The table below lists the band gap and effective hole mass of 7 crystals of space group I-4, calculated with PBE in GPAW. The structures used were not relaxed with the present method but had been relaxed earlier with PBEsol. The column with the mean atomic mass is derived from the formula, not from the calculated results.

| crystal | mean atomic mass (u) | band gap (eV) | hole mass (mₑ) |
|---|---|---|---|
| SiGeS4 | 38.2 | 2.325 | 1.14 |
| SiSnS4 | 45.8 | 2.203 | 0.80 |
| Al4GaAs4P | 50.8 | 1.455 | 0.24 |
| LuV2BiO8 | 51.2 | 2.268 | 1.47 |
| SiPbS4 | 60.6 | 0.859 | 0.65 |
| Ga4InAs5 | 76.8 | 0.342 | 0.06 |
| GaCu2BiSe4 | 90.2 | 0.726 | 0.84 |

The largest effective hole mass in the table is found for LuV2BiO8 (1.47 mₑ), and the smallest effective hole mass for Ga4InAs5 (0.06 mₑ). Band gap and effective hole mass follow each other loosely: the crystals with a larger band gap are mostly those with a larger effective hole mass. A counterexample is given by Al4GaAs4P and GaCu2BiSe4. Although Al4GaAs4P has the larger band gap (1.455 eV against 0.726 eV), a smaller effective hole mass is obtained for it (0.24 mₑ against 0.84 mₑ). The series SiGeS4 1.14 mₑ, SiSnS4 0.80 mₑ, SiPbS4 0.65 mₑ differs only in one element, taken from successive rows of the same group. The effective hole mass falls steadily along it.

Measured band gaps are usually larger than those obtained with PBE.